We calculate the maximum zone-centre phonon frequency without LO shift, minimum optical phonon frequency and formation energy of 8 crystals that contain zirconium with PBE, using GPAW, and collect the results in the table below.

| crystal | structure | max. phonon at Γ, no LO shift (cm⁻¹) | min. optical phonon at Γ (cm⁻¹) | formation energy (eV/atom) |
|---|---|---|---|---|
| ZrSnO4 | P-4m2 | 636.8 | 52.09 | −2.449 |
| ZrTiGe2O6 | Amm2 | 716.2 | −199.22 | −2.221 |
| ZrHfSe4 | P-4m2 | 225.4 | −47.26 | −1.057 |
| ZrCoSb | half-Heusler | 229.4 | 199.34 | −0.773 |
| ZrCoBi | half-Heusler | 212.8 | 171.11 | −0.455 |
| Zr2Au | I4/mmm | 207.5 | 87.92 | −0.441 |
| ZrZn2 | cubic Laves | 263.4 | 95.78 | −0.285 |
| Zr4CuHg | P4/mmm | 193.1 | 60.60 | −0.162 |

Of all crystals listed, Zr4CuHg shows the highest formation energy, at −0.162 eV/atom, while ZrSnO4 shows the lowest, at −2.449 eV/atom. A higher maximum zone-centre phonon frequency without LO shift largely goes together with a lower formation energy, though not for every pair of crystals. The tendency does not hold for ZrZn2 and ZrHfSe4. With a maximum zone-centre phonon frequency without LO shift of 263.4 cm⁻¹, ZrZn2 exceeds ZrHfSe4 (225.4 cm⁻¹) in this respect, but its formation energy of −0.285 eV/atom is higher than that of ZrHfSe4, which is −1.057 eV/atom.

We mark imaginary frequencies with a minus sign in the phonon table. Their presence shows that this form of the structure is not stable.